This entry covers 7 films that contain phosphorus. Their ionisation energy, electron affinity and band gap were calculated with PBE, using CP2K 2026.2. Before these calculations, each structure had been relaxed with PBEsol.

```
crystal,crystal structure,film,ionisation energy (eV),electron affinity (eV),band gap (eV)
Al2SbP(11-20),P3m1,6.1 Å,5.17,4.682,0.49
Al2InAsP2(100),Imm2,6.0 Å,5.48,4.983,0.49
In3AsPN(11-20),P3m1,6.0 Å,5.02,4.485,0.53
In3AsP2(11-20),P3m1,6.3 Å,5.13,4.582,0.55
Al4AsP3(010),Cm,9.8 Å,5.59,4.665,0.93
GaInSbP(11-20),R3m,8.5 Å,4.82,3.828,0.99
ZnP2(001),P4_32_12,13.8 Å,4.97,3.487,1.49
```

The highest ionisation energy here is 5.59 eV, for Al4AsP3(010). The lowest is 4.82 eV, for GaInSbP(11-20). Where the electron affinity is larger, the ionisation energy is mostly higher too. Al2SbP(11-20) has a larger electron affinity than Al4AsP3(010), at 4.682 eV against 4.665 eV. Yet its ionisation energy is lower, at 5.17 eV against 5.59 eV. The 3 crystals that contain aluminium have a mean ionisation energy of 5.41 eV. The others have a mean of 4.98 eV.